# Calculated values of maximum gap near the Fermi level and maximum atomic spin moment across point defects in crystals that contain titanium

The data set covers 9 point defects in crystals that contain titanium. For each of them the maximum gap near the Fermi level and maximum atomic spin moment were calculated in VASP with r2SCAN+rVV10, and the results are listed in the table. The crystal structures used here had already been relaxed with r2SCAN before these calculations were run.

| crystal | crystal structure | defect | max. gap near the Fermi level (eV) | max. spin moment of an atom (μB) |
|---|---|---|---|---|
| Mg2TiGeO6 | R3 | Ga-doped, cell of 40 atoms | 3.732 | 0.111 |
| MgTiO3 | R-3 | 12.5% Nb | 3.862 | 0.140 |
| HfTi2Si3C6 | P31m | Ti vacancy, cell of 35 atoms | 0.411 | 0.300 |
| TiSn3S8 | R-3m | P-doped, cell of 24 atoms | 0.567 | 0.331 |
| TiZn2O4 | P4_322 | Au-doped, cell of 28 atoms | 0.310 | 0.499 |
| TiSi3O8 | P2/m | 6.25% N | 1.429 | 0.599 |
| TiSiO4 | F-43m | Si vacancy, cell of 23 atoms | 3.617 | 0.791 |
| TiO2 | P4_2/mnm | Ti vacancy, cell of 23 atoms | 1.373 | 0.921 |
| HfTiO4 | I-4m2 | Hf vacancy, cell of 29 atoms | 2.356 | 1.149 |

No clear trend connects the maximum gap near the Fermi level with the maximum atomic spin moment here.